**Exercise: work function and density of states near the Fermi level for films with (001) faces**

We look at 16 films with (001) faces. The table gives their work function and density of states near the Fermi level. The values were calculated in VASP 6.6.1 with optB88-vdW. The crystal structures were relaxed beforehand with PBE.

| crystal | crystal structure | film | work function (eV) | DOS within 0.2 eV of the Fermi level (states/eV per atom) |
|---|---|---|---|---|
| TaW2Mo4(001) | – | 10 Å, Ta at the surface | 3.86 | 0.893 |
| W2Mo5(001) | – | 10 Å, Mo at the surface | 4.13 | 0.888 |
| Mo2C(001) | Pbcn | 10.4 Å | 4.02 | 0.761 |
| Ta2VC3(001) | – | 14 Å, Ta at the surface | 4.37 | 0.608 |
| Ta4Nb2V3C9(001) | – | 14 Å, Nb at the surface | 4.06 | 0.595 |
| AlAs(001) | – | 8 Å, Al at the surface | 5.06 | 0.556 |
| PtSi(001) | Pnma | 6.0 Å | 4.94 | 0.535 |
| ZrN(001) | rock salt | 4.6 Å | 3.06 | 0.512 |
| Ta4V3Mo2C9(001) | – | 14 Å, Mo at the surface | 4.65 | 0.509 |
| Al6Co(001) | C2/m | 19.0 Å | 4.17 | 0.483 |
| Hf2Ta4V3C9(001) | – | 14 Å, Hf at the surface | 3.74 | 0.475 |
| AlGa2As3(001) | – | 8 Å, Ga at the surface | 4.96 | 0.459 |
| AlSb2As3(001) | – | 8 Å, Sb at the surface | 4.70 | 0.446 |
| AlIn2As3(001) | – | 8 Å, In at the surface | 4.49 | 0.432 |
| ZrHf2C3(001) | Immm | 19.8 Å | 3.93 | 0.275 |
| CdAg2(001) | Immm | 9.0 Å | 4.51 | 0.273 |

TaW2Mo4(001) has the highest density of states near the Fermi level in the table, 0.893 states/eV per atom. The lowest density of states near the Fermi level belongs to CdAg2(001), with 0.273 states/eV per atom. Is the density of states near the Fermi level related to the work function here? The table shows no clear link. W2Mo5(001) and Ta4Nb2V3C9(001) have nearly the same work function, 4.13 eV and 4.06 eV. Their density of states near the Fermi level differs clearly: 0.888 states/eV per atom against 0.595 states/eV per atom. Split the table in two. The 4 crystals that contain molybdenum have a mean density of states near the Fermi level of 0.763 states/eV per atom. The rest have 0.471 states/eV per atom.